## Crystals that contain tin and their elastic constant C33 and mean nearest-neighbour distance

The table below covers 7 crystals that contain tin. The elastic constant C33 and mean nearest-neighbour distance in it were calculated with PBEsol, using VASP.

```
crystal     structure  C33 (GPa)  mean nearest-neighbour distance (Å)
GeSn2S3         P-3m1       97.0                                 2.78
RbLaSn2O6      P4/mmm      301.5                                 2.19
Na2BeSnSe4      I-42m       67.2                                 2.43
SnPb2SeS2       P-3m1       83.0                                 2.94
SnTe              R3m       69.1                                 3.13
SnSiO4        P-42_1m      549.5                                 1.84
Be2GeSnP4         I-4      140.6                                 2.22
```

For mean nearest-neighbour distance, the two ends are SnTe at 3.13 Å and SnSiO4 at 1.84 Å. There's a tendency here in the other direction. Where the mean nearest-neighbour distance is larger, the elastic constant C33 is usually lower. If you compare SnPb2SeS2 with Na2BeSnSe4, it goes against the trend. SnPb2SeS2 has the larger mean nearest-neighbour distance (2.94 Å against 2.43 Å), and still its elastic constant C33 (83.0 GPa) is higher than that of Na2BeSnSe4 (67.2 GPa).

Whether all of these crystals can be made is a separate question that calculations of this kind do not answer, since some exist only on paper.